Density, lattice parameter c, volume per atom and formation energy of crystals with the wurtzite structure that contain selenium

For each of 10 crystals with the wurtzite structure that contain selenium, the following table gives the density, lattice parameter c, volume per atom and formation energy as calculated with PBEsol in VASP 6.6.1.

| crystal | density (g/cm³) | c (Å) | volume per atom (Å³) | formation energy (eV/atom) |
|---|---|---|---|---|
| CrSe | 4.66 | 6.812 | 23.334 | −0.01 |
| HgSe | 7.99 | 7.104 | 29.046 | −0.19 |
| ZnSe | 5.34 | 6.539 | 22.423 | −0.66 |
| InSe | 5.23 | 8.442 | 30.781 | −0.28 |
| BeSe | 4.31 | 5.971 | 16.940 | −0.80 |
| PdSe | 7.24 | 7.260 | 21.257 | −0.08 |
| CuSe | 6.02 | 6.566 | 19.652 | −0.09 |
| LuSe | 7.51 | 8.230 | 28.058 | −1.15 |
| MgSe | 3.28 | 6.782 | 26.142 | −1.22 |
| CdSe | 5.62 | 7.030 | 28.252 | −0.56 |

In most cases, a larger lattice parameter c goes together with a larger volume per atom. Compared with MgSe, PdSe has a larger lattice parameter c (7.260 Å vs. 6.782 Å) and still a smaller volume per atom (21.257 Å³ vs. 26.142 Å³), contrary to the trend. The series ZnSe 22.423 Å³, CdSe 28.252 Å³, HgSe 29.046 Å³ shows a steady rise of the volume per atom as one element is exchanged for those below it in its group.